# Crystals that contain oxygen: formation energy and band gap

For a first look at crystals that contain oxygen, the table shows the formation energy and band gap of 13 of them, as calculated with PBE in GPAW. One column is different from the rest: the mean atomic mass follows from the formula and is not a calculated result.

| crystal | structure | mean atomic mass (u) | formation energy (eV/atom) | band gap (eV) |
|---|---|---|---|---|
| CdSn3O4 | Cm | 66.57 | −1.065 | 0.80 |
| Ba2WMoO8 | I-4 | 56.87 | −2.616 | 4.09 |
| Sr2HfSnO6 | Fm-3m | 56.84 | −2.749 | 3.82 |
| Ba4TiNbSn2O12 | I4/mmm | 55.98 | −2.565 | 0.00 |
| Sr2ZrHfO6 | P4/m | 54.09 | −3.302 | 3.46 |
| GeSn3O8 | I-42m | 46.40 | −1.488 | 0.73 |
| ZrTiSn2O8 | I-4 | 42.04 | −2.319 | 2.32 |
| HfSi2SnO8 | Imm2 | 40.11 | −2.391 | 2.69 |
| CaZrO3 | Imma | 35.86 | −3.289 | 3.64 |
| Na2NbZnO4 | P-6m2 | 33.53 | −1.793 | 0.00 |
| YHO2 | Pmn2_1 | 30.48 | −2.639 | 4.86 |
| ZrTi3O8 | P3m1 | 30.23 | −3.052 | 3.41 |
| Na4RhO4 | I4/m | 28.76 | −1.185 | 0.53 |

The formation energy runs from −3.302 eV/atom for Sr2ZrHfO6 up to −1.065 eV/atom for CdSn3O4. There is a tendency here: a larger band gap usually goes along with a lower formation energy.

YHO2 and Sr2ZrHfO6 go against this. With 4.86 eV, YHO2 has the larger band gap (for Sr2ZrHfO6 it is 3.46 eV), but the formation energy of YHO2, −2.639 eV/atom, is higher than that of Sr2ZrHfO6, −3.302 eV/atom. The crystals that contain zirconium, 4 in all, have a mean formation energy of −2.990 eV/atom, while the other crystals have a mean of −2.055 eV/atom.